Distance to the site's neighbours and change in volume per atom for a set of point defects in crystals that contain arsenic

In CP2K, we ran LDA calculations on 9 point defects in crystals that contain arsenic. The table holds the resulting distance to the site's neighbours and change in volume per atom.

<table>
<tr><th>crystal</th><th>crystal structure</th><th>defect</th><th>mean distance to neighbours (Å)</th><th>change in volume (%)</th></tr>
<tr><td>AlBAs2</td><td>Cm</td><td>Hg-doped, cell of 32 atoms</td><td>2.56</td><td>3.53</td></tr>
<tr><td>In4As3P</td><td>Amm2</td><td>16.7% Sn</td><td>2.69</td><td>2.57</td></tr>
<tr><td>Y2AsBr3</td><td>P4/mmm</td><td>Sn-doped, cell of 24 atoms</td><td>3.02</td><td>2.30</td></tr>
<tr><td>In8Sb3As2P3</td><td>Pm</td><td>12.5% Pb</td><td>2.78</td><td>2.05</td></tr>
<tr><td>GaInAs2</td><td>P-4m2</td><td>12.5% Sn</td><td>2.60</td><td>0.86</td></tr>
<tr><td>Ga2AsP</td><td>P-4m2</td><td>5% Hg</td><td>2.51</td><td>0.79</td></tr>
<tr><td>AlGaInAs3</td><td>P3m1</td><td>11.1% Si</td><td>2.43</td><td>0.36</td></tr>
<tr><td>Al2SbAs</td><td>R3m</td><td>Zn-doped, +1.5% biaxial strain in the (0001) plane, cell of 28 atoms</td><td>2.54</td><td>0.08</td></tr>
<tr><td>As4P</td><td>Cm</td><td>Si-doped, cell of 30 atoms</td><td>2.44</td><td>-1.12</td></tr>
</table>

The change in volume per atom and the distance to the site's neighbours tend to move together in this table, although not every pair of crystals follows the pattern. Hg-doped AlBAs2 and In8Sb3As2P3 with 12.5% Pb go against this tendency. The change in volume per atom is 3.53 % for Hg-doped AlBAs2 and 2.05 % for In8Sb3As2P3 with 12.5% Pb, so it is larger for Hg-doped AlBAs2, but the distance to the site's neighbours of Hg-doped AlBAs2 is smaller: 2.56 Å compared with 2.78 Å. Averaged over the 3 crystals that contain aluminium, the distance to the site's neighbours comes to 2.51 Å. The other crystals average 2.67 Å.